Values of minimum direct gaps for 15 crystals of three elements are given below. They were calculated with GPAW at the HSE06@PBE level. Before these calculations, all structures had been relaxed with PBE. Unlike the other columns, the mean atomic mass follows directly from the formula.

```
crystal,structure,minimum direct gap (eV),mean atomic mass (u)
Cs2GeCl6,Fm-3m,3.5,61.2
Si3SnC4,P3m1,3.6,31.4
NaNO2,Imm2,4.6,17.2
CsBa2Br5,I4/mcm,5.6,100.9
Si3GeO8,Immm,5.5,23.7
Mg2SnO4,Pbam,4.4,33.0
Li2WO4,spinel,6.6,37.4
Be3HgO4,I-42m,3.3,36.5
NaTaO3,R-3,6.6,50.4
HfSnO4,C2/m,4.5,60.2
GaAl3N4,Cm,4.7,25.8
MgHf2O5,Cmcm,6.4,57.7
Ag3SI,R3,1.7,96.5
Ca3WO6,P2_1/c,5.1,40.0
Mg4ZnSe5,I4/m,2.1,55.7
```

Averaged over the 9 crystals that contain oxygen, the minimum direct gap is 5.2 eV. Over the remaining crystals it is 3.5 eV. Knowing the mean atomic mass of a crystal here says little about its minimum direct gap.